## Crystals that contain cadmium and their band gaps

Below you'll find 10 crystals that contain cadmium with their band gaps. These are calculated values. The method was WC, run in GPAW 26.7.0. I took structures that had already been relaxed with r2SCAN. The mean atomic mass is not a result of the calculations. It follows from the formula.

```
crystal	mean atomic mass (u)	band gap (eV)
Zr5CdPb3 (P6_3/mcm)	132.24	0.0
ZnCd2Hg3Te3S3 (Cm)	114.25	0.0
MgCdPb2O4 (P4mm)	76.89	1.0
Mg5Cd6HgTe6S6 (P31m)	81.44	0.4
MgAl3InCdS8 (R3m)	42.07	1.8
Cd2SeS (Pmn2_1)	83.96	0.6
Mg2ZnCdTe4 (Cm)	92.10	1.3
Cd3HgAs8 (C222)	94.77	0.0
CdAs2 (I4_122)	87.42	0.2
Ca3Hf3Cd2C2 (P-4m2)	90.45	0.0
```

- For the 4 crystals that contain magnesium, I get a mean band gap of 1.1 eV. The remaining ones give 0.1 eV.
- Band gap and mean atomic mass mostly move in opposite directions. Where the band gap is larger, the mean atomic mass is usually lower.
- Mg2ZnCdTe4 is one case that doesn't fit. Its band gap of 1.3 eV is larger than the 0.4 eV of Mg5Cd6HgTe6S6. Its mean atomic mass of 92.10 u is higher than the 81.44 u of Mg5Cd6HgTe6S6.